Calculated values of density of states near the Fermi level and distance to the site's neighbours: point defects in crystals that contain niobium

The table lists the density of states near the Fermi level and distance to the site's neighbours of 7 point defects in crystals that contain niobium, calculated with rVV10 in the unnamed code.

\begin{tabular}{lrrrr}
\hline
crystal & crystal structure & defect & DOS within 0.4 eV of the Fermi level (states/eV per atom) & mean distance to neighbours (Å) \\
\hline
NbSbS4 & P-6m2 & 25\% Ge & 0.6 & 2.545 \\
Nb2PdSe2S4 & C2/m & Ga-doped, cell of 45 atoms & 0.2 & 2.467 \\
NbWSe3S & Pmm2 & Ta-doped, cell of 24 atoms & 0.4 & 2.540 \\
NbWTeSe3 & P3m1 & 11.1\% Bi & 0.4 & 3.091 \\
NbS2 & P6\_3/mmc & 25\% P & 0.5 & 2.388 \\
NbS3 & P-1 & Zr-doped, cell of 32 atoms & 0.2 & 2.639 \\
Nb2Sn2SeS7 & P3m1 & Ga-doped, cell of 36 atoms & 0.3 & 2.602 \\
\hline
\end{tabular}

No clear trend links the density of states near the Fermi level to the distance to the site's neighbours among these crystals. Of the crystals listed, NbWTeSe3 with 11.1% Bi has the largest distance to the site's neighbours (3.091 Å) and NbS2 with 25% P the smallest (2.388 Å). NbSbS4 with 25% Ge and Ta-doped NbWSe3S have almost the same distance to the site's neighbours (2.545 Å and 2.540 Å) but clearly different values of density of states near the Fermi level (0.6 states/eV per atom and 0.4 states/eV per atom).